# Point defects in crystals that contain nickel and their change in volume per atom, maximum atomic spin moment and density of states near the Fermi level

We use the unnamed code with PBEsol to calculate the change in volume per atom, maximum atomic spin moment and density of states near the Fermi level of 15 point defects in crystals that contain nickel. The table shows the results.

```
crystal      crystal structure                      defect  change in volume (%)  max. spin moment of an atom (μB)  DOS within 0.4 eV of the Fermi level (states/eV per atom)
MnNiP                    P-62m                    16.7% Pt                 3.939                             2.234                                                       0.62
SrNi4O8                   R-3m                    6.25% Co                -0.524                             1.034                                                       0.64
NiRuSi                      Pm  Mn-doped, cell of 24 atoms                 0.645                             2.582                                                       0.71
MnFe2Ni5Pd4               Pmm2                      20% Co                -0.021                             3.418                                                       0.83
Cd2Co3Ni3N2               Pmmm                     12.5% O                 0.503                             0.984                                                       0.85
MnFeNi5Pt                 Immm  Au-doped, cell of 32 atoms                 0.568                             3.208                                                       0.85
Fe2Co3Ni3                 Pmmm  Cu-doped, cell of 32 atoms                 0.261                             2.649                                                       0.88
FeNi2Ge                 P4/mmm                    12.5% Bi                 2.752                             2.125                                                       0.90
MnFeCoNi5               P4/mmm  Zn-doped, cell of 32 atoms                -0.036                             3.015                                                       0.92
TaNi5                    F-43m  Fe-doped, cell of 24 atoms                 0.480                             2.628                                                       0.94
FeNi3               Cu3Au type  Si-doped, cell of 32 atoms                 0.309                             2.895                                                       0.94
Fe5Co2Ni3                 P2/m                      10% Pt                 2.587                             2.629                                                       0.97
Fe2CoNi                 P4/mmm                    16.7% Mn                -2.176                             2.517                                                       1.17
NiPt3               Cu3Au type                    4.17% Zn                -0.475                             0.676                                                       1.40
Ni                         hcp                    6.25% Cu                 0.516                             0.659                                                       1.59
```

Of all the crystals here, Ni with 6.25% Cu shows the highest density of states near the Fermi level, at 1.59 states/eV per atom, while MnNiP with 16.7% Pt shows the lowest density of states near the Fermi level, at 0.62 states/eV per atom. For this set of crystals, knowing the change in volume per atom tells us little about the density of states near the Fermi level.